Crystals of space group Cmmm that contain oxygen: calculated band gap, mean nearest-neighbour distance and density

We computed the band gap, mean nearest-neighbour distance and density of 10 crystals of space group Cmmm that contain oxygen with PBE in CP2K. The values are listed below.

\begin{tabular}{lrrr}
\hline
crystal & band gap (eV) & mean nearest-neighbour distance (Å) & density (g/cm³) \\
\hline
Cr2MoO9 & 0.0 & 1.825 & 3.5 \\
Mg5ZnO6 & 2.6 & 2.126 & 4.0 \\
BaSr2Ti3O9 & 1.7 & 2.143 & 5.3 \\
HfNb3O8 & 0.0 & 2.053 & 6.6 \\
KLiTa2O6 & 2.2 & 2.141 & 6.7 \\
Sr3Hf2SnO9 & 3.5 & 2.230 & 6.9 \\
SiPb3O8 & 0.0 & 1.980 & 8.2 \\
NbRuW2O8 & 0.0 & 1.986 & 8.4 \\
Hf3GeO8 & 2.3 & 2.002 & 8.6 \\
TiIr3O8 & 0.0 & 1.975 & 9.6 \\
\hline
\end{tabular}

In most cases, a larger band gap goes together with a larger mean nearest-neighbour distance. Mg5ZnO6 is an exception to this trend: its band gap is larger than that of BaSr2Ti3O9 (2.6 eV against 1.7 eV), yet its mean nearest-neighbour distance is smaller (2.126 Å against 2.143 Å). The band gaps from PBE are, as a rule, smaller than measured band gaps.